**Data set: change in volume per atom and distance to the site's neighbours of point defects in crystals that contain aluminium**

Here we report the change in volume per atom and distance to the site's neighbours for 16 point defects in crystals that contain aluminium, all calculated with PET-MAD-S 1.6+D3(BJ) using UPET 0.3.1.

```
crystal      crystal structure                                                                 defect  change in volume (%)  mean distance to neighbours (Å)
AlSb                    Cmc2_1  Mg-doped, +0.5% biaxial strain in the (11-20) plane, cell of 32 atoms                  0.51                            2.772
Al3Ga3Sb5As                 Cm                                             Te-doped, cell of 24 atoms                  0.32                            2.725
Al4Se3S                   P3m1                                                                 25% Sn                  3.05                            2.685
AlGaIn2Sb4                  Cm                                             Ge-doped, cell of 32 atoms                  0.25                            2.682
Al5As3P2                   R3m                                             Te-doped, cell of 30 atoms                  1.90                            2.659
Al4GaSb5                   R3m                                             Se-doped, cell of 40 atoms                 -1.00                            2.624
Al4Ga4SbAs7                 Pm                                             Sn-doped, cell of 32 atoms                  1.69                            2.601
Al4Sb3As                 P-43m                                             Zn-doped, cell of 32 atoms                 -0.27                            2.579
YAlO3                     Imma                                             La-doped, cell of 40 atoms                  0.97                            2.431
Al5As2P3                 I-4m2                                             Zn-doped, cell of 50 atoms                 -0.12                            2.416
Al2CS                      R3m                                                               14.3% As                  1.67                            2.366
GaAl3As4                 P-43m                                             Be-doped, cell of 32 atoms                 -1.69                            2.281
ScAl3C3               P6_3/mmc                                             Pb-doped, cell of 56 atoms                  1.94                            2.232
Sc3AlN4                 I4/mmm                                             Sn-doped, cell of 32 atoms                  0.56                            2.221
Al2PN                     P3m1                                             Ga-doped, cell of 36 atoms                  0.36                            2.119
AlAgO2                P6_3/mmc                                             As-doped, cell of 32 atoms                  3.62                            2.070
```

The distance to the site's neighbours varies without any clear dependence on the change in volume per atom. The table's largest distance to the site's neighbours belongs to Mg-doped AlSb (2.772 Å), its smallest to As-doped AlAgO2 (2.070 Å).